We calculated the band gap and maximum zone-centre phonon frequency without LO shift of 6 crystals that contain zirconium. The method was PBEsol, and the program was Quantum ESPRESSO 7.5.

| crystal | band gap (eV) | max. phonon at Γ, no LO shift (cm⁻¹) |
|---|---|---|
| ZrTiO4 (P-4m2) | 2.397 | 672 |
| ZrHfN2F2 (P-4m2) | 3.420 | 657 |
| ZrNi2 (cubic Laves) | 0.000 | 343 |
| ZrPtSi (half-Heusler) | 1.391 | 266 |
| ZrCoBi (half-Heusler) | 1.007 | 222 |
| ZrHf (CsCl type) | 0.000 | 160 |

As a rule, the band gap is larger where the maximum zone-centre phonon frequency without LO shift is higher. The rule does not always hold. Among the departures from this tendency is ZrNi2. Its maximum zone-centre phonon frequency without LO shift of 343 cm⁻¹ exceeds the 222 cm⁻¹ of ZrCoBi, whereas its band gap (0.000 eV) is smaller than the 1.007 eV found for ZrCoBi.